### A comparison of mean nearest-neighbour distance and elastic constant C13 among crystals that contain nitrogen

For 9 crystals that contain nitrogen, the mean nearest-neighbour distance and elastic constant C13 were calculated with LDA using Quantum ESPRESSO, and the results are collected in the following table.

| crystal | mean nearest-neighbour distance (Å) | C13 (GPa) |
|---|---|---|
| HfBN2Cl (I-4m2) | 1.7719 | 107 |
| Al3P2N (P3m1) | 2.1158 | 62 |
| ZrHfN2 (P-6m2) | 2.2432 | 148 |
| AlBAsN (P-6m2) | 1.8665 | 7 |
| HfTiN2 (P-6m2) | 2.1513 | 145 |
| TiAlN2 (P4/mmm) | 2.0473 | 163 |
| B2PN (P-6m2) | 1.6714 | 5 |
| MgGeN2 (I-42d) | 1.9099 | 144 |
| BN (R3m) | 1.4383 | 1 |

The mean nearest-neighbour distance and the elastic constant C13 broadly rise together. Where the mean nearest-neighbour distance is larger, the elastic constant C13 is usually higher too. A counterexample is provided by Al3P2N, whose mean nearest-neighbour distance of 2.1158 Å is larger than the 1.9099 Å of MgGeN2, while its elastic constant C13 of 62 GPa is lower than that of MgGeN2, which is 144 GPa.